**Crystals of space group F-43m that contain tellurium: lattice parameter a, minimum optical phonon frequency and maximum zone-centre phonon frequency without LO shift**

For 11 crystals of space group F-43m that contain tellurium, the table gives the lattice parameter a, minimum optical phonon frequency and maximum zone-centre phonon frequency without LO shift. These are calculated values, obtained with SevenNet-0 in SevenNet.

```
crystal     a (Å)  min. optical phonon at Γ (cm⁻¹)  max. phonon at Γ, no LO shift (cm⁻¹)
BaMgCdTeO6   8.07                          -210.12                                 738.6
BaCaMgTeO6   8.08                          -152.64                                 744.8
SrLaCuTeO6   8.08                          -214.28                                 542.3
NaSrLaTeO6   8.17                          -225.29                                 776.2
KSrLaTeO6    8.53                          -262.84                                 754.2
ReTeS       10.31                            59.53                                 393.0
MoTeS       10.47                            40.31                                 360.3
TaTeS       10.60                            47.93                                 328.9
NbTeS       10.61                            49.93                                 335.2
V4GaTe8     11.26                            60.05                                 208.9
V4AlTe8     11.26                            58.82                                 269.7
```

The 5 crystals that contain oxygen have a mean lattice parameter a of 8.19 Å. The others average 10.75 Å. Crystals with a higher maximum zone-centre phonon frequency without LO shift tend to have a smaller lattice parameter a, though the trend has exceptions. The trend does not hold for NaSrLaTeO6 compared with BaMgCdTeO6. Although NaSrLaTeO6 has the higher maximum zone-centre phonon frequency without LO shift, 776.2 cm⁻¹ against 738.6 cm⁻¹, its lattice parameter a of 8.17 Å is larger than the 8.07 Å of BaMgCdTeO6. A further case is KSrLaTeO6 compared with SrLaCuTeO6: KSrLaTeO6 has a higher maximum zone-centre phonon frequency without LO shift, 754.2 cm⁻¹ against 542.3 cm⁻¹, but a lattice parameter a that is larger, 8.53 Å against 8.08 Å.

In the phonon table, a negative frequency stands for an imaginary one. An imaginary frequency means the structure is not stable in this form. Whether a crystal in this list can be made is a separate question that such calculations do not answer, and some exist only on paper.